Volumes per atom of crystals that contain palladium

Below are volumes per atom of 11 crystals that contain palladium, calculated with PBE using the unnamed plane-wave code. Only the mean atomic mass is not calculated. It is fixed by the formula.

| crystal | structure | mean atomic mass (u) | volume per atom (Å³) |
|---|---|---|---|
| PdPt2Se6 | P-3m1 | 108 | 25.5 |
| PdGe6 | P-3m1 | 77 | 23.0 |
| CaLu2Pd3C3 | P6/mmm | 83 | 22.5 |
| PdPtS3 | cubic perovskite | 80 | 20.7 |
| NaPd | P-62m | 65 | 18.9 |
| PdGe3 | P-62m | 81 | 18.5 |
| NaPdC | P4/mmm | 47 | 16.5 |
| Pd3IrGe | Cm | 117 | 15.1 |
| Cu3AgPd4Pt2Ir2 | Cm | 125 | 14.7 |
| PdW2Si5 | P4/mmm | 77 | 14.1 |
| Al5Ni2Pd3 | P4/mmm | 57 | 13.6 |

In this table, volume per atom and mean atomic mass show no clear relation. The largest volume per atom in the table belongs to PdPt2Se6, at 25.5 Å³, and the smallest to Al5Ni2Pd3, at 13.6 Å³.